Calculated lattice parameter a and elastic constant C11 for crystals of space group I-4m2 that contain tellurium

Using VASP 6.6.1 with PBE, we computed the lattice parameter a and elastic constant C11 of 8 crystals of space group I-4m2 that contain tellurium. The table gives the values.

| crystal | a (Å) | C11 (GPa) |
|---|---|---|
| Zn5TeS4 | 3.9674 | 114.55 |
| Zn5Te2SeS2 | 4.1162 | 98.37 |
| Zn5Te3Se2 | 4.2559 | 86.03 |
| Cd5Te2S3 | 4.4095 | 72.16 |
| Cd3Te2S | 4.5346 | 64.75 |
| MgCd2Te3 | 4.6661 | 56.49 |
| Cd2HgTe3 | 4.7006 | 56.06 |
| CdHg4Te5 | 4.7179 | 55.85 |

The highest elastic constant C11 in the table was found for Zn5TeS4, at 114.55 GPa. The lowest elastic constant C11 was that of CdHg4Te5, at 55.85 GPa. The elastic constant C11 and the lattice parameter a put the crystals in exactly opposite orders. The 5 crystals that contain cadmium had a mean elastic constant C11 of 61.06 GPa, the others one of 99.65 GPa.